# Worked example: elastic constant C44, elastic constant C12, elastic constant C11 and transverse speed of sound of crystals that contain zinc

The table below lists the elastic constant C44, elastic constant C12, elastic constant C11 and transverse speed of sound of 18 crystals that contain zinc, all calculated with SevenNet-0 in SevenNet.

```json
[
  {"crystal": "Mg3ZnO4", "structure": "Pm-3m", "C44 (GPa)": 96, "C12 (GPa)": 106, "C11 (GPa)": 234.84, "transverse speed of sound (km/s)": 4.36},
  {"crystal": "ZnCrGaFe", "structure": "P4mm", "C44 (GPa)": 65, "C12 (GPa)": 126, "C11 (GPa)": 162.36, "transverse speed of sound (km/s)": 2.37},
  {"crystal": "ZnSiN2", "structure": "R3m", "C44 (GPa)": 63, "C12 (GPa)": 115, "C11 (GPa)": 293.93, "transverse speed of sound (km/s)": 4.07},
  {"crystal": "Mg4Zn3O7", "structure": "R-3m", "C44 (GPa)": 58, "C12 (GPa)": 102, "C11 (GPa)": 261.04, "transverse speed of sound (km/s)": 3.78},
  {"crystal": "MgZnCd2O4", "structure": "P4/mmm", "C44 (GPa)": 58, "C12 (GPa)": 127, "C11 (GPa)": 203.60, "transverse speed of sound (km/s)": 2.75},
  {"crystal": "ZnIn4CdO8", "structure": "F-43m", "C44 (GPa)": 53, "C12 (GPa)": 110, "C11 (GPa)": 171.14, "transverse speed of sound (km/s)": 2.55},
  {"crystal": "CaZn2O3", "structure": "I4/mmm", "C44 (GPa)": 48, "C12 (GPa)": 82, "C11 (GPa)": 196.49, "transverse speed of sound (km/s)": 3.13},
  {"crystal": "MgZn6CdS8", "structure": "P-42m", "C44 (GPa)": 37, "C12 (GPa)": 55, "C11 (GPa)": 88.99, "transverse speed of sound (km/s)": 2.65},
  {"crystal": "ZrTiZn2O6", "structure": "R3", "C44 (GPa)": 37, "C12 (GPa)": 107, "C11 (GPa)": 211.10, "transverse speed of sound (km/s)": 2.81},
  {"crystal": "CaZn5O6", "structure": "R3", "C44 (GPa)": 34, "C12 (GPa)": 105, "C11 (GPa)": 166.47, "transverse speed of sound (km/s)": 2.59},
  {"crystal": "ZnBeS2", "structure": "P3m1", "C44 (GPa)": 32, "C12 (GPa)": 54, "C11 (GPa)": 122.55, "transverse speed of sound (km/s)": 3.29},
  {"crystal": "Sc2ZnN2F2", "structure": "F-43m", "C44 (GPa)": 30, "C12 (GPa)": 93, "C11 (GPa)": 135.29, "transverse speed of sound (km/s)": 2.62},
  {"crystal": "ZrZn2", "structure": "cubic Laves", "C44 (GPa)": 27, "C12 (GPa)": 92, "C11 (GPa)": 152.97, "transverse speed of sound (km/s)": 1.99},
  {"crystal": "Zn2SeS", "structure": "R-3m", "C44 (GPa)": 26, "C12 (GPa)": 64, "C11 (GPa)": 131.47, "transverse speed of sound (km/s)": 2.30},
  {"crystal": "HfZn3Al3", "structure": "R-3m", "C44 (GPa)": 25, "C12 (GPa)": 65, "C11 (GPa)": 133.69, "transverse speed of sound (km/s)": 2.24},
  {"crystal": "MnZn3", "structure": "Cu3Au type", "C44 (GPa)": 24, "C12 (GPa)": 64, "C11 (GPa)": 89.81, "transverse speed of sound (km/s)": 1.58},
  {"crystal": "ZnGeAs2", "structure": "I-42d", "C44 (GPa)": 21, "C12 (GPa)": 52, "C11 (GPa)": 74.20, "transverse speed of sound (km/s)": 1.84},
  {"crystal": "Zn3CdHgS5", "structure": "R3m", "C44 (GPa)": 16, "C12 (GPa)": 45, "C11 (GPa)": 92.42, "transverse speed of sound (km/s)": 2.05}
]
```

The transverse speed of sound ranges from 1.58 km/s for MnZn3 up to 4.36 km/s for Mg3ZnO4. If we order the crystals by elastic constant C44, the transverse speed of sound mostly increases along the list, so a higher elastic constant C44 tends to come with a higher transverse speed of sound. ZnCrGaFe and ZnBeS2 go against this tendency. ZnCrGaFe has the higher elastic constant C44 (65 GPa against 32 GPa), yet its transverse speed of sound is lower: 2.37 km/s against 3.29 km/s. Among the crystals, 4 contain magnesium. Their mean transverse speed of sound is 3.38 km/s, against 2.53 km/s for the others. Whether every crystal in the list can be made is not something these calculations reveal, and some of them exist only on paper.